Crystals that contain indium: effective electron mass and band gap

We compute the effective electron mass and band gap of 19 crystals that contain indium with PBE, using Quantum ESPRESSO 7.5, and collect the results in the table. The crystal structures stem from an earlier PBEsol relaxation. The mean atomic mass does not come from the calculations but follows from the formula.

| crystal | mean atomic mass (u) | electron mass (mₑ) | band gap (eV) |
|---|---|---|---|
| InAlSb2 (P-4m2) | 96.3 | 0.039 | 0.519 |
| AlGa2In3N6 (P31m) | 49.6 | 0.095 | 0.595 |
| NaIn5S8 (F-43m) | 61.0 | 0.101 | 0.466 |
| Ga2InP3 (I-4m2) | 57.9 | 0.102 | 1.224 |
| Al2GaIn3N6 (P31m) | 46.0 | 0.125 | 0.798 |
| ScIn3N4 (Cm) | 55.7 | 0.125 | 0.767 |
| AlGaIn2Te6 (P1) | 109.2 | 0.167 | 0.641 |
| Al2InN3 (Cm) | 35.1 | 0.224 | 1.680 |
| In4SeS3 (Pm) | 79.3 | 0.226 | 0.735 |
| AlGaIn2S6 (P1) | 51.9 | 0.258 | 1.522 |
| CsKInAgCl6 (F-43m) | 60.7 | 0.271 | 0.886 |
| AlInO3 (P6_3/mmc) | 38.0 | 0.275 | 2.381 |
| ScGa2InO6 (R3) | 39.5 | 0.307 | 2.913 |
| ScAlIn2O6 (R3) | 39.8 | 0.331 | 2.653 |
| Al4InP5 (R3m) | 37.8 | 0.346 | 1.135 |
| YScInN3 (P3m1) | 48.5 | 0.479 | 1.188 |
| Sc2AlInN4 (Cm) | 36.0 | 0.533 | 1.344 |
| Sc3InO6 (R3) | 34.6 | 0.608 | 4.056 |
| Sc4In3N7 (Cm) | 44.5 | 0.740 | 1.619 |

- At 0.740 mₑ, the effective electron mass of Sc4In3N7 exceeds that of every other crystal here, and at 0.039 mₑ, the effective electron mass of InAlSb2 falls below all the rest.
- A larger band gap tends to go with a larger effective electron mass in this set.
- An exception is Al2InN3, whose band gap of 1.680 eV is larger than that of Al4InP5 (1.135 eV), while its effective electron mass, 0.224 mₑ, is smaller than that of Al4InP5, 0.346 mₑ.
- The 7 crystals that contain scandium have a mean effective electron mass of 0.446 mₑ, the others one of 0.186 mₑ.